**Results for the density and mean nearest-neighbour distance of crystals of space group Cm that contain silicon**

Calculations with PBEsol in VASP gave the density and mean nearest-neighbour distance for 11 crystals of space group Cm that contain silicon, which are tabulated below.

```
crystal        density (g/cm³)  mean nearest-neighbour distance (Å)
Pt4Si3Ge                12.779                                 2.43
Hf6CoNi3Si6             10.320                                 2.43
TaW3Si7Ge               10.038                                 2.61
NbW3Si7Ge                9.153                                 2.61
VW3Si7Ge                 9.018                                 2.58
Ag2HgSiTeSe3             6.366                                 2.45
Si3PbC4                  5.854                                 1.93
ZrSi4Ge2SnO16            5.353                                 1.84
Ti3Mo3Si5                5.149                                 2.39
Si5GeSnC5                4.279                                 1.96
NbSi7C8                  3.700                                 1.90
```

The data showed a general tendency for the mean nearest-neighbour distance to be larger where the density was higher. One deviation concerned Pt4Si3Ge and NbW3Si7Ge. Although Pt4Si3Ge had the higher density, with 12.779 g/cm³ against 9.153 g/cm³, its mean nearest-neighbour distance (2.43 Å) was smaller than that of NbW3Si7Ge (2.61 Å).

A second deviation was observed for Hf6CoNi3Si6, whose density of 10.320 g/cm³ exceeded the 9.018 g/cm³ of VW3Si7Ge, and whose mean nearest-neighbour distance of 2.43 Å was nonetheless smaller than that of VW3Si7Ge (2.58 Å). For the 3 crystals that contain carbon, the mean density came to 4.611 g/cm³. For the remaining crystals it came to 8.522 g/cm³. The calculations placed Pt4Si3Ge at the top of the range in density, with 12.779 g/cm³, and NbSi7C8 at the bottom, with 3.700 g/cm³.